Listed here are 11 crystals that contain nitrogen with their formation energy, c-axis phonon-limited electron mobility at 300 K, density and mean nearest-neighbour distance. The values were calculated with PBEsol, using Quantum ESPRESSO 7.5. The mobility also draws on other calculations: HSE06 bands from VASP, and GGA electron–phonon couplings from Quantum ESPRESSO.

```
crystal,structure,formation energy (eV/atom),c-axis phonon-limited electron mobility at 300 K (cm²/(V s)),density (g/cm³),mean nearest-neighbour distance (Å)
Sc2AlN3,I4/mmm,-1.7709,75.23,4.3,2.09
ScAlN2,R3m,-1.4984,50.20,3.4,1.95
ScGaIn2N4,R3m,-0.4678,1140.73,7.3,2.23
GaAlN2,P4/mmm,-0.7481,1185.96,5.8,2.07
YScIn2N4,R3m,-0.9079,170.31,6.9,2.31
GaBPN,P3m1,-0.4889,1283.31,4.4,1.77
YGaN2,P-4m2,-0.9100,530.92,5.4,2.07
ScAlIn2N4,R3m,-0.7130,345.42,6.7,2.21
ScAl2GaN4,P-42m,-1.2496,512.41,4.0,1.94
ScGaN2,R3m,-1.0923,649.57,4.6,1.99
YScGaN3,P3m1,-1.3034,304.80,5.9,2.24
```

Crystals with a higher formation energy tend to have a higher c-axis phonon-limited electron mobility at 300 K as well, although the relation is not strict. The tendency does not hold for YScIn2N4 and ScAl2GaN4. With a formation energy of −0.9079 eV/atom, YScIn2N4 exceeds ScAl2GaN4 (−1.2496 eV/atom), while its c-axis phonon-limited electron mobility at 300 K of 170.31 cm²/(V s) is lower than the 512.41 cm²/(V s) of ScAl2GaN4. Averaged over the 7 crystals that contain gallium, the c-axis phonon-limited electron mobility at 300 K is 801.10 cm²/(V s). The remaining crystals average 160.29 cm²/(V s).